Table of distance to the site's neighbours and substitution energy for iron-doped crystals that contain silicon

Below you'll find 8 iron-doped crystals that contain silicon with their distance to the site's neighbours and substitution energy. These are calculated values. The method was PBE, run in VASP 6.6.1.

```
crystal    crystal structure                                                                defect  mean distance to neighbours (Å)  substitution energy (eV)
Ti2MoSi6                C222                                            Fe-doped, cell of 36 atoms                            2.621                     1.351
CoSi                   P2_13                                            Fe-doped, cell of 32 atoms                            2.536                     0.314
Co2NiSiGe              P-6m2  Fe-doped, +1.5% biaxial strain in the (0001) plane, cell of 30 atoms                            2.446                     0.327
AlCo2Si2               P-3m1                                            Fe-doped, cell of 30 atoms                            2.367                     1.162
VCoSi           half-Heusler                                            Fe-doped, cell of 48 atoms                            2.338                     0.804
CoNi3Si8                Pmmm                                            Fe-doped, cell of 24 atoms                            2.314                    −0.276
Co3NiSi8                Pmmm                                            Fe-doped, cell of 24 atoms                            2.314                     0.527
TaSiC2                P6_3mc                                            Fe-doped, cell of 32 atoms                            2.039                     1.259
```

The largest distance to the site's neighbours belongs to Fe-doped Ti2MoSi6, with 2.621 Å. The smallest belongs to Fe-doped TaSiC2, with 2.039 Å. Sorting by distance to the site's neighbours doesn't bring the substitution energy into any clear order.

The defect energies refer to exchange of atoms with the pure elements. The defects themselves are neutral.